**Overview of substitution energy and density of states near the Fermi level in nitrogen-doped crystals**

The table below lists the substitution energy and density of states near the Fermi level of 10 nitrogen-doped crystals, all calculated with r2SCAN+D3(BJ) in the unnamed plane-wave code.

| crystal | crystal structure | defect | substitution energy (eV) | DOS within 0.4 eV of the Fermi level (states/eV per atom) |
|---|---|---|---|---|
| SnO | P4/nmm | N-doped, cell of 32 atoms | 3.3 | 0.083 |
| Hf2TiC3 | I4/mmm | N-doped, cell of 30 atoms | -2.4 | 0.141 |
| NbS2 | CdI2 type | N-doped, cell of 27 atoms | 0.9 | 0.420 |
| La2BiO2 | I4/mmm | N-doped, cell of 25 atoms | 4.3 | 0.167 |
| La3AlO | Pm-3m | N-doped, cell of 40 atoms | 2.8 | 0.584 |
| CdSn5O6 | Pmm2 | N-doped, cell of 24 atoms | 3.4 | 0.091 |
| NbSnSeS3 | Cm | N-doped, cell of 36 atoms | 1.3 | 0.218 |
| CsOs2O6 | Fd-3m | N-doped, cell of 36 atoms | 2.2 | 0.505 |
| ThB2C | R-3m | N-doped, cell of 24 atoms | 1.8 | 0.280 |
| CaCu2O3 | Pmmn | N-doped, cell of 48 atoms | 4.1 | 0.274 |

At the upper end of the density of states near the Fermi level range is N-doped La3AlO, with 0.584 states/eV per atom. At the lower end is N-doped SnO, with 0.083 states/eV per atom. If you compare density of states near the Fermi level with substitution energy row by row, no consistent trend shows up. Grouping the rows helps here: the crystals that contain tin, 3 in all, have a mean density of states near the Fermi level of 0.131 states/eV per atom, and the others have a mean of 0.339 states/eV per atom. These are neutral defects, and the energies assume atoms are exchanged with the pure elements.